Results for crystals of space group Pmm2 that contain carbon: lattice parameter b and density of states near the Fermi level

The following table summarises lattice parameter b and density of states near the Fermi level for 6 crystals of space group Pmm2 that contain carbon. The values were computed in Quantum ESPRESSO 7.5 at the rev-vdW-DF2 level. The mean atomic mass follows directly from the formula of each crystal and is not a calculated result.

| crystal | b (Å) | DOS within 0.2 eV of the Fermi level (states/eV per atom) | mean atomic mass (u) |
|---|---|---|---|
| Si3GeC4 | 2.855 | 0.185 | 25.62 |
| Si4GeC3 | 3.033 | 0.114 | 27.63 |
| TaSiC2 | 2.889 | 0.362 | 58.26 |
| GeSn4C3 | 3.498 | 0.218 | 72.94 |
| SiPb2C | 3.565 | 0.346 | 113.62 |
| GePb4C3 | 3.502 | 0.463 | 117.18 |

Of the crystals listed, GePb4C3 has the highest density of states near the Fermi level, at 0.463 states/eV per atom, and Si4GeC3 the lowest, at 0.114 states/eV per atom. A general tendency is seen: as the density of states near the Fermi level becomes higher, the mean atomic mass mostly becomes higher too. An exception is seen for Si3GeC4 and Si4GeC3: Si3GeC4 has the higher density of states near the Fermi level of the two (0.185 states/eV per atom against 0.114 states/eV per atom), yet its mean atomic mass is lower (25.62 u against 27.63 u).